# Table of minimum optical phonon frequency, mean nearest-neighbour distance and Poisson's ratio for crystals of space group P2/m that contain platinum

The following 10 crystals of space group P2/m that contain platinum were calculated with MACE-MPA-0, using MACE. For each crystal the table shows the minimum optical phonon frequency, mean nearest-neighbour distance and Poisson's ratio.

| crystal | min. optical phonon at Γ (cm⁻¹) | mean nearest-neighbour distance (Å) | Poisson's ratio |
|---|---|---|---|
| NiPtRu2 | 66.5 | 2.676 | 0.2875 |
| CoCuPt2 | 67.9 | 2.659 | 0.3294 |
| Nb12AlAgPt2 | 63.1 | 2.653 | 0.3038 |
| Co3PtTe4 | -48.2 | 2.639 | 0.3462 |
| Fe3NiPt3Ir | 45.9 | 2.627 | 0.3060 |
| MnFe3NiPt3 | 42.9 | 2.605 | 0.3196 |
| CoNi2Pt | 87.5 | 2.582 | 0.2944 |
| AlAgPt2W12 | 23.2 | 2.557 | 0.3581 |
| AlAgPt2Mo12 | 38.9 | 2.536 | 0.3690 |
| Co2PtRuSi8 | 47.0 | 2.335 | 0.4067 |

Crystals with a larger mean nearest-neighbour distance mostly have a lower Poisson's ratio, though this is a tendency and not a strict rule. Compare CoCuPt2 with CoNi2Pt. Although CoCuPt2 has the larger mean nearest-neighbour distance (2.659 Å versus 2.582 Å), its Poisson's ratio of 0.3294 is higher than the 0.2944 of CoNi2Pt. The 4 crystals that contain nickel have a mean Poisson's ratio of 0.3019, compared with 0.3522 for the others.

The phonon table uses negative numbers to denote imaginary frequencies. Where one occurs, the conclusion is that the structure is not stable in the form given.